We calculated the volume per atom, band gap and shear modulus of 7 crystals that contain hydrogen using rev-vdW-DF2 as implemented in CP2K. The table below collects the values.

```
crystal  structure  volume per atom (Å³)  band gap (eV)  shear modulus (GPa)
Na4HF3       Pm-3m                  12.7           5.30                   30
RbH      rock salt                  26.7           2.85                   10
CsH      rock salt                  32.1           2.20                    8
KH       rock salt                  22.3           3.43                   12
Na2HF       P4/mmm                  12.9           3.48                   27
LuH2      fluorite                  10.3           0.00                   64
LaH2      fluorite                  15.0           0.00                   34
```

Among these crystals, CsH had the largest volume per atom, at 32.1 Å³, and LuH2 the smallest, at 10.3 Å³. The volume per atom and the shear modulus tended to move in opposite directions in this table. A counterexample came from LaH2 and Na4HF3: with 15.0 Å³ the volume per atom of LaH2 was larger than the 12.7 Å³ of Na4HF3, but its shear modulus of 34 GPa was higher than 30 GPa. The series KH 22.3 Å³, RbH 26.7 Å³, CsH 32.1 Å³ replaced one element by the next one down its group, and the volume per atom rose with each step.